Using MACE at the MACE-MPA-0 level, we obtain the outward shift of the neighbours and defect formation energy of 16 point defects in crystals that contain oxygen, listed in the table.

\begin{tabular}{lrrrr}
\hline
crystal & crystal structure & defect & mean outward shift of neighbours (Å) & defect formation energy (eV) \\
\hline
In6PtGe2O9 & Fm-3m & O vacancy (14-fold site), cell of 35 atoms & 0.00 & 2.9 \\
Ba2ZrHfO6 & P4/mmm & O vacancy (next to 2 Hf), cell of 29 atoms & 0.12 & 6.4 \\
HfSiO4 & Cmmm & Si vacancy, cell of 23 atoms & 0.31 & 11.9 \\
LaYSc2O6 & R3 & Sc vacancy (site 1 of 2), cell of 29 atoms & 0.26 & 9.9 \\
MgAlInO4 & Imma & Al vacancy, cell of 27 atoms & 0.33 & 10.7 \\
HfGe2SnO8 & Cmm2 & O vacancy (site 4 of 4), cell of 23 atoms & 0.07 & 3.9 \\
NaLiNb2O6 & R3 & Li-on-Nb antisite (site 1 of 2), cell of 40 atoms & 0.18 & 11.1 \\
Si3GeO8 & C2/m & Si vacancy (site 1 of 2), cell of 35 atoms & 0.11 & 13.4 \\
LiTaO3 & R3c & Ta-on-Li antisite, cell of 40 atoms & -0.04 & 3.8 \\
Zn2Al3InO8 & Cm & Al vacancy (site 3 of 3), cell of 27 atoms & 0.18 & 11.2 \\
AlGaO3 & R32 & Ga vacancy, cell of 39 atoms & 0.12 & 8.9 \\
LuScTa2O8 & P2 & Sc-on-Ta antisite (site 2 of 2), cell of 24 atoms & 0.09 & 3.6 \\
ZnHgO2 & P3m1 & O vacancy (4-fold site), cell of 35 atoms & 0.09 & 2.3 \\
BaTiO3 & Amm2 & O vacancy (next to 1 Ti), cell of 29 atoms & 0.31 & 5.0 \\
Mg2SiGeO6 & Cm & O vacancy (next to 2 Ge, 1 Mg and 1 Si), cell of 29 atoms & -0.03 & 4.4 \\
LiHO & – & Li vacancy, sheet, cell of 23 atoms & 0.14 & 4.2 \\
\hline
\end{tabular}

The defect formation energy spans from 2.3 eV for the O vacancy in ZnHgO2 to 13.4 eV for the Si vacancy in Si3GeO8. Sorting by outward shift of the neighbours, we find that the defect formation energy mostly rises along with it. A comparison of the O vacancy in BaTiO3 and the Si vacancy in Si3GeO8 runs against this tendency. The O vacancy in BaTiO3 has the larger outward shift of the neighbours of the two (0.31 Å against 0.11 Å), while its defect formation energy (5.0 eV) is lower than that of the Si vacancy in Si3GeO8 (13.4 eV). Averaging over the 3 crystals that contain aluminium, we obtain a defect formation energy of 10.3 eV. The remaining crystals average 6.4 eV. We treat all defects as neutral and compute their energies for atoms exchanged with the pure elements.